Table of substitution energy, distance to the site's neighbours and change in volume per atom for point defects in crystals that contain magnesium

This table gives substitution energy, distance to the site's neighbours and change in volume per atom for 9 point defects in crystals that contain magnesium. They were computed in VASP at the PBEsol level.

| crystal | crystal structure | defect | substitution energy (eV) | mean distance to neighbours (Å) | change in volume (%) |
|---|---|---|---|---|---|
| Mg2SiGeN4 | P2_1 | Sb-doped, cell of 32 atoms | 6.0 | 2.07 | 4.26 |
| MgO2 | Pa-3 | Ba-doped, cell of 48 atoms | 1.5 | 2.53 | 4.73 |
| CaMgZn4As4 | P2/m | Lu-doped, cell of 40 atoms | 0.5 | 2.87 | −0.58 |
| MgSiN2 | Pna2_1 | Ag-doped, cell of 32 atoms | 4.7 | 2.23 | 1.13 |
| MgPd5P | P4/mmm | Li-doped, cell of 28 atoms | 1.3 | 2.77 | −0.61 |
| MgSc2Se4 | I4_1/amd | Cu-doped, cell of 28 atoms | 2.6 | 2.41 | −2.23 |
| MgZnO2 | P2 | Cu-doped, cell of 32 atoms | 2.1 | 2.13 | −0.30 |
| MgHgSe2 | P6_3mc | Te-doped, cell of 32 atoms | 0.7 | 2.75 | 1.44 |
| Mg5Au | R32 | Cu-doped, cell of 24 atoms | 1.4 | 3.02 | −0.19 |

Where the substitution energy is higher, the distance to the site's neighbours is mostly smaller. The tendency does not hold for Cu-doped Mg5Au and Te-doped MgHgSe2. Although the substitution energy of Cu-doped Mg5Au, 1.4 eV, is higher than that of Te-doped MgHgSe2, 0.7 eV, its distance to the site's neighbours of 3.02 Å is larger than the 2.75 Å of Te-doped MgHgSe2. Of all entries, Sb-doped Mg2SiGeN4 has the highest substitution energy (6.0 eV) and Lu-doped CaMgZn4As4 the lowest (0.5 eV).